**A table of volume per atom, minimum direct gap and density for crystals of four elements**

Here we summarize WC calculations in SIESTA of the volume per atom, minimum direct gap and density for 9 crystals of four elements.

| crystal | structure | volume per atom (Å³) | minimum direct gap (eV) | density (g/cm³) |
|---|---|---|---|---|
| Mg2GeSnO6 | C2/m | 10.3 | 1.88 | 5.42 |
| Hf2TiSiO8 | Pm | 10.7 | 1.93 | 7.22 |
| HfTi2SnO8 | Imm2 | 11.4 | 1.64 | 6.30 |
| NaSc2AgO4 | C2/m | 12.0 | 2.87 | 4.93 |
| BaSr2Ti3O9 | Cmmm | 12.1 | 2.01 | 5.51 |
| Sr2ZrPbO6 | Fm-3m | 14.7 | 2.34 | 6.42 |
| Mg3Cd3Se2S4 | Cm | 19.7 | 0.66 | 4.88 |
| GaInAsP | R3m | 24.5 | 0.27 | 4.91 |
| Pb3TeSeS | P3m1 | 29.6 | 0.49 | 8.05 |

Of all the crystals listed, Pb3TeSeS has the highest density (8.05 g/cm³) and Mg3Cd3Se2S4 the lowest (4.88 g/cm³). The density and the minimum direct gap do not show any clear connection across these crystals. A similar density does not mean a similar minimum direct gap. For NaSc2AgO4 and GaInAsP the density is 4.93 g/cm³ and 4.91 g/cm³, but the minimum direct gap is 2.87 eV and 0.27 eV.

One caution: calculations of this type do not show which of these crystals can be made, and some of them exist only on paper.